Minimum direct gap and surface energy of films that contain phosphorus, as calculated

For 17 films that contain phosphorus we calculated the minimum direct gap and surface energy with PBEsol in the unnamed plane-wave code, and the table collects the results.

| crystal | crystal structure | film | minimum direct gap (eV) | surface energy (J/m²) |
|---|---|---|---|---|
| ZnBeGeSnP4(100) | I-4 | 13.5 Å | 0.23 | 1.074 |
| CuP2(110) | P2_1/c | 3.5 Å | 0.56 | 0.866 |
| In5Sb2P3(100) | Imm2 | 6.5 Å | 0.60 | 0.576 |
| AlGa2In3P6(100) | C2 | 6.0 Å | 0.72 | 0.793 |
| In2PN(110) | Pmc2_1 | 6.6 Å | 1.04 | 0.677 |
| Al4SbP3(11-20) | R3m | 8.0 Å | 1.09 | 0.750 |
| CdGeAsP(11-20) | R3m | 4.1 Å | 1.10 | 0.278 |
| Ga2InP3(10-10) | P6_3mc | 6.8 Å | 1.12 | 0.639 |
| In4AsP3(11-20) | P3m1 | 10.5 Å | 1.17 | 0.571 |
| AlGaIn3P5(010) | Cm | 8.1 Å | 1.24 | 0.759 |
| AlGaAsP(010) | Cm | 17.7 Å | 1.43 | 0.847 |
| AlIn4Sb2P3(010) | Cm | 4.3 Å | 1.47 | 0.478 |
| In5As3P2(11-20) | R3m | 4.2 Å | 1.69 | 0.488 |
| GaInP2(11-20) | P3m1 | 8.0 Å | 1.77 | 0.619 |
| GaIn4P5(11-20) | R3m | 4.1 Å | 1.96 | 0.563 |
| Ca2PN3(001) | Cmce | 16.8 Å | 2.69 | 1.208 |
| YPO4(110) | I4_1/amd | 4.9 Å | 4.54 | 0.931 |

The minimum direct gap spans from 0.23 eV for ZnBeGeSnP4(100) up to 4.54 eV for YPO4(110). In this table there is no clear connection between the surface energy and the minimum direct gap.